## Change in volume per atom and distance to the site's neighbours of point defects in crystals that contain aluminium, a worked exercise

Here 14 point defects in crystals that contain aluminium are set out with their change in volume per atom and distance to the site's neighbours. None of these figures is measured: each was computed with PBEsol in VASP.

```
crystal,crystal structure,defect,change in volume (%),mean distance to neighbours (Å)
Al3GaSb4,R3m,16.7% Zn,-0.906,2.630
Al6InAs2P5,Imm2,10% Ge,1.123,2.461
InAlSb2,R3m,"25% Cd, −1% biaxial strain in the (0001) plane",1.330,2.745
Al10WMo,P312,3.33% Zn,-0.150,2.773
Zr3Hf2Al,R32,"Ta-doped, cell of 24 atoms",-0.918,3.077
Al2Ru,P4/mmm,"Ge-doped, cell of 24 atoms",-0.020,2.761
ScAlP2,P3m1,5.56% Si,0.278,2.570
AlP,zinc blende,"Mo-doped, cell of 54 atoms",0.019,2.355
LaAlO3,Imma,25% Ca,-1.214,2.674
AlGa4N5,R3m,"Si-doped, cell of 40 atoms",-0.296,1.794
GaAlN2,P3m1,25% Zn,1.572,1.997
AlBN2,P3m1,"Si-doped, −2% biaxial strain in the (0001) plane, cell of 32 atoms",0.085,1.748
Al3GaSb3As,R3m,"Sn-doped, cell of 32 atoms",1.986,2.807
ScAlO3,Pnma,"Ga-doped, cell of 40 atoms",-0.424,2.291
```

- In this table there is no clear relation between the distance to the site's neighbours and the change in volume per atom.
- Looking down the change in volume per atom column, the values run from -1.214 % for LaAlO3 with 25% Ca up to 1.986 % for Sn-doped Al3GaSb3As.
- The distance to the site's neighbours hardly distinguishes InAlSb2 with 25% Cd (2.745 Å) from Al10WMo with 3.33% Zn (2.773 Å), yet their changes in volume per atom differ markedly, at 1.330 % and -0.150 %.